## Crystals that contain phosphorus: minimum optical phonon frequency, formation energy, maximum zone-centre phonon frequency without LO shift and mean nearest-neighbour distance

The table lists the minimum optical phonon frequency, formation energy, maximum zone-centre phonon frequency without LO shift and mean nearest-neighbour distance of 18 crystals that contain phosphorus. All values were calculated with MACE-MPA-0 in MACE.

| crystal | structure | min. optical phonon at Γ (cm⁻¹) | formation energy (eV/atom) | max. phonon at Γ, no LO shift (cm⁻¹) | mean nearest-neighbour distance (Å) |
|---|---|---|---|---|---|
| ScPO4 | Cmmm | 71.8 | -2.5897 | 826.2 | 1.767 |
| TaSbP4O10 | Pc | 41.1 | -1.8718 | 934.2 | 1.667 |
| Ag3PO4 | P-43n | -37.1 | -1.2058 | 904.8 | 1.888 |
| LaCuPS | P4/nmm | 66.0 | -1.0705 | 304.8 | 2.673 |
| SrHgPCl | Pmm2 | 38.5 | -1.0184 | 327.5 | 2.719 |
| Nb2AsP | Imm2 | 125.4 | -0.8119 | 290.2 | 2.549 |
| Sc2AlGaP4 | P3m1 | 18.1 | -0.6827 | 388.8 | 2.440 |
| Ba3PN | Pm-3m | -60.1 | -0.5901 | 96.2 | 2.916 |
| Al6As4PN | Pm | 65.3 | -0.5311 | 591.2 | 2.278 |
| Mo2AsP | Pmn2_1 | 121.3 | -0.4438 | 344.5 | 2.489 |
| NbGaP | P-62m | 91.3 | -0.4327 | 315.6 | 2.594 |
| Al3In3AsP5 | Pmm2 | 53.8 | -0.4110 | 418.7 | 2.446 |
| Rb4ZnAsP | R3m | 32.6 | -0.3931 | 380.0 | 2.973 |
| NiP2 | C2/c | 165.1 | -0.3738 | 375.4 | 2.198 |
| W2P3 | P-6m2 | 85.1 | -0.3234 | 471.2 | 2.345 |
| In4SbAs2P | Pm | 38.8 | -0.1871 | 281.1 | 2.659 |
| SnPTe3 | P2_1/c | 23.5 | -0.0531 | 371.0 | 2.576 |
| CdFe4P4S | I4/mmm | -221.0 | 0.0981 | 599.9 | 2.216 |

- On the whole, the maximum zone-centre phonon frequency without LO shift drops as the mean nearest-neighbour distance rises, though not in every case.
- Rb4ZnAsP and Nb2AsP go against this. Rb4ZnAsP has the larger mean nearest-neighbour distance (2.973 Å against 2.549 Å), yet its maximum zone-centre phonon frequency without LO shift is higher (380.0 cm⁻¹ against 290.2 cm⁻¹).
- Rb4ZnAsP has the largest mean nearest-neighbour distance in the table, at 2.973 Å. TaSbP4O10 has the smallest mean nearest-neighbour distance, at 1.667 Å.

Read any negative entry as an imaginary frequency. A mode like that tells us this form of the structure is not stable.